### Computed maximum zone-centre phonon frequency without LO shift, density and elastic constant C12 for crystals of space group P-6m2

Calculations with PET-OMAD-S in UPET 0.3.1 provided the maximum zone-centre phonon frequency without LO shift, density and elastic constant C12 of the 10 crystals of space group P-6m2 listed here. Mean atomic masses are obtained from the chemical formula, not from the calculations.

```
crystal    max. phonon at Γ, no LO shift (cm⁻¹)  density (g/cm³)  C12 (GPa)  mean atomic mass (u)
Ti3MoN4                                   613.3             6.47        122                 36.95
Li5Hg                                     321.1             3.22         20                 39.22
Na2ZrWS4                                  365.3             5.15         55                 56.16
ZrHfTiN3                                  666.2             9.21        153                 59.93
SiSn                                      423.0             4.53         43                 73.40
InCuAg2                                   209.4             9.63         83                 98.53
LaSb2As3                                  177.9             6.50         54                101.20
CsSr2AsI2                                 175.6             4.49         17                106.15
NiIrRu2                                   259.4            14.56        197                113.26
Rb3Ag3Bi2                                 152.9             6.09        108                124.75
```

Of the crystals listed, ZrHfTiN3 has the highest maximum zone-centre phonon frequency without LO shift (666.2 cm⁻¹) and Rb3Ag3Bi2 the lowest (152.9 cm⁻¹). As a tendency, the maximum zone-centre phonon frequency without LO shift is lower for the crystals with a higher mean atomic mass. The tendency fails for ZrHfTiN3 and Li5Hg. Although ZrHfTiN3 has the higher mean atomic mass, 59.93 u against 39.22 u, its maximum zone-centre phonon frequency without LO shift of 666.2 cm⁻¹ is higher than the 321.1 cm⁻¹ of Li5Hg.